### Computed maximum gap near the Fermi level and maximum shift of a host atom of selected hydrogen interstitials

The following values of the maximum gap near the Fermi level and maximum shift of a host atom refer to 14 hydrogen interstitials and were obtained from PBE calculations performed with the unnamed plane-wave code.

| crystal | crystal structure | defect | max. gap near the Fermi level (eV) | max. shift of a host atom (Å) |
|---|---|---|---|---|
| Zn3P2 | P4_2/nmc | H interstitial, cell of 41 atoms | 0.48 | 0.7 |
| TiO2 | P3_121 | H interstitial, cell of 28 atoms | 3.37 | 0.7 |
| InAu7O4 | C2/m | H interstitial, cell of 37 atoms | 0.47 | 0.7 |
| CdTe | zinc blende | H interstitial, cell of 33 atoms | 0.57 | 0.6 |
| Li3N | P6/mmm | H interstitial, +1% biaxial strain in the (0001) plane, cell of 33 atoms | 0.80 | 0.6 |
| GaInCdSe4 | I-4 | H interstitial, cell of 36 atoms | 1.03 | 0.4 |
| CaClF | P6_3/mmc | H interstitial, cell of 25 atoms | 1.84 | 0.4 |
| Mg6ZnS7 | R-3m | H interstitial, cell of 43 atoms | 1.80 | 0.3 |
| Si4SnC5 | P3m1 | H interstitial, cell of 41 atoms | 0.77 | 0.3 |
| HfO2 | P2_1/c | H interstitial, cell of 25 atoms | 4.00 | 0.3 |
| Ge3N4 | P31c | H interstitial, cell of 29 atoms | 1.83 | 0.3 |
| ScGa3C3 | P6_3/mmc | H interstitial, cell of 57 atoms | 0.39 | 0.1 |
| LuHS | P4/nmm | H interstitial, cell of 25 atoms | 0.53 | 0.1 |
| Al2O3 | C2/m | H interstitial, cell of 61 atoms | 2.31 | 0.1 |

The maximum gap near the Fermi level ranges from 0.39 eV for the H interstitial in ScGa3C3 to 4.00 eV for the H interstitial in HfO2. No consistent relation between the maximum shift of a host atom and the maximum gap near the Fermi level can be seen in these data. For the subset of 4 crystals that contain oxygen, the average maximum gap near the Fermi level amounts to 2.54 eV, whereas the other crystals give an average of 1.00 eV.